# Calculated Young's modulus, phonon-limited resistivity at 300 K and electron–phonon coupling constant of crystals of space group Pnnm

The Young's modulus, phonon-limited resistivity at 300 K and electron–phonon coupling constant in this table were calculated for 6 crystals of space group Pnnm with PBEsol. The calculations were run in the unnamed plane-wave code.

```
crystal	Young's modulus (GPa)	resistivity from phonons at 300 K (μΩ cm)	electron–phonon coupling λ
W2C	467.16	19.35	0.689
NbMoN2	502.36	26.07	0.936
Pt2B	171.56	12.87	0.365
PtSi2	187.28	24.47	0.388
VMoN2	576.93	22.65	0.840
PtGe2	151.80	24.85	0.408
```

As a rule, though with some exceptions, the crystals with the higher Young's moduli also have the larger electron–phonon coupling constants. Not every pair follows the pattern. For Pt2B and PtGe2, the Young's moduli are 171.56 GPa and 151.80 GPa, so Pt2B has the higher Young's modulus, yet the electron–phonon coupling constants are 0.365 and 0.408, and the electron–phonon coupling constant of Pt2B is the smaller one.